Here you find 8 gallium-doped crystals with their distance to the site's neighbours and change in volume per atom, each calculated with MACE-MPA-0 in MACE.

```
crystal    crystal structure                      defect  mean distance to neighbours (Å)  change in volume (%)
CaSiSnO5                C2/c  Ga-doped, cell of 32 atoms                             1.85                   2.1
Si4GeSnN8                 P1  Ga-doped, cell of 28 atoms                             1.99                   1.3
ZnHgS2                  P3m1  Ga-doped, cell of 36 atoms                             2.37                   0.5
SiGe3                     Cm  Ga-doped, cell of 24 atoms                             2.42                   0.2
Cu2ZnSnS4             Pmn2_1  Ga-doped, cell of 32 atoms                             2.34                   0.1
Si3Ge7                   R3m  Ga-doped, cell of 30 atoms                             2.43                   0.0
MgSe                wurtzite  Ga-doped, cell of 48 atoms                             2.51                  -0.9
Mg2SnSe3                Immm  Ga-doped, cell of 30 atoms                             2.90                  -1.7
```

The change in volume per atom and the distance to the site's neighbours mostly move in opposite directions: where the change in volume per atom is larger, the distance to the site's neighbours is usually smaller. Compare Ga-doped ZnHgS2 and Ga-doped Cu2ZnSnS4: the change in volume per atom is 0.5 % for Ga-doped ZnHgS2 and 0.1 % for Ga-doped Cu2ZnSnS4, while the distance to the site's neighbours is 2.37 Å and 2.34 Å. So Ga-doped ZnHgS2 has the larger change in volume per atom but a larger distance to the site's neighbours. The change in volume per atom ranges from -1.7 % for Ga-doped Mg2SnSe3 up to 2.1 % for Ga-doped CaSiSnO5. If you average the change in volume per atom over the 4 crystals that contain silicon, you get 0.9 %. For the remaining crystals you get -0.5 %.